The table lists the band gap, volume per atom and density of 9 crystals that contain calcium, calculated with HSE06 in the unnamed plane-wave code.

| crystal | structure | band gap (eV) | volume per atom (Å³) | density (g/cm³) |
|---|---|---|---|---|
| Ca3Nb2O8 | C2/m | 5.792 | 14.709 | 3.77 |
| CaMnF6 | Fm-3m | 5.567 | 16.665 | 2.60 |
| CaTiO3 | R-3 | 5.475 | 12.057 | 3.74 |
| Ca2SF2 | P-3m1 | 4.778 | 17.425 | 2.86 |
| CaReF6 | R-3m | 4.064 | 12.948 | 5.46 |
| CaInAgSe3 | Cm | 1.291 | 30.691 | 4.51 |
| CaZn5Te6 | P-31m | 0.000 | 25.291 | 6.20 |
| Ca2LiPt | R3m | 0.000 | 28.078 | 4.17 |
| CaZnTe2 | P-31m | 0.000 | 28.504 | 5.25 |

In general, a larger volume per atom goes with a smaller band gap in this table, although the relation does not hold for every pair. An exception to this tendency is Ca3Nb2O8: its volume per atom is larger than that of CaTiO3 (14.709 Å³ against 12.057 Å³), yet its band gap is larger (5.792 eV against 5.475 eV). Of the crystals listed, 3 contain fluorine. Their mean volume per atom is 15.679 Å³, against 23.222 Å³ for the remaining entries.